### Computed net spin moments per atom for crystals that contain bismuth

I calculated the net spin moments per atom of 14 crystals that contain bismuth with HSE06 in VASP, and the table below lists the results. The crystal structures had been relaxed with PBEsol before these calculations. Unlike the other columns, the mean atomic mass is not computed but read off the formula.

| crystal | structure | net moment per atom (μB) | mean atomic mass (u) |
|---|---|---|---|
| CoNiBi2O6 | P4mm | 0.130 | 63 |
| ScFeBi2O6 | R3 | 0.500 | 61 |
| TiFe2BiO6 | R3 | 0.100 | 46 |
| Gd4BiSbN4 | P4/mmm | 2.360 | 102 |
| SmBiTe | P4/nmm | 1.671 | 162 |
| GdYPt2Bi2 | R3m | 1.169 | 176 |
| Sc2TiBiO6 | R3 | 0.100 | 44 |
| AlRuBi2O6 | C2/m | 0.106 | 64 |
| Mn2BiSbSe4I2 | Cm | 1.000 | 101 |
| AlFeBi2Se6 | R3 | 0.500 | 97 |
| CaRuPbBiO6 | F-43m | 0.300 | 65 |
| FeRuBi2O6 | C2/m | 0.604 | 67 |
| AlFeBi2S6 | R3 | 0.500 | 69 |
| GdPtBi | half-Heusler | 2.338 | 187 |

Similar mean atomic mass, different net spin moment per atom: Gd4BiSbN4 has 102 u and 2.360 μB, Mn2BiSbSe4I2 has 101 u and 1.000 μB. Crystals with a higher mean atomic mass mostly have a larger net spin moment per atom as well, though not in every case.

Compare GdYPt2Bi2 and Gd4BiSbN4. The mean atomic mass of GdYPt2Bi2 is higher (176 u against 102 u), and still its net spin moment per atom is smaller (1.169 μB against 2.360 μB). AlRuBi2O6 and ScFeBi2O6 likewise do not fit. I get a higher mean atomic mass for AlRuBi2O6 (64 u) than for ScFeBi2O6 (61 u), and still the net spin moment per atom of AlRuBi2O6 (0.106 μB) is smaller than that of ScFeBi2O6 (0.500 μB). Averaged over the 3 crystals that contain gadolinium, the net spin moment per atom is 1.956 μB. For the rest it is 0.501 μB.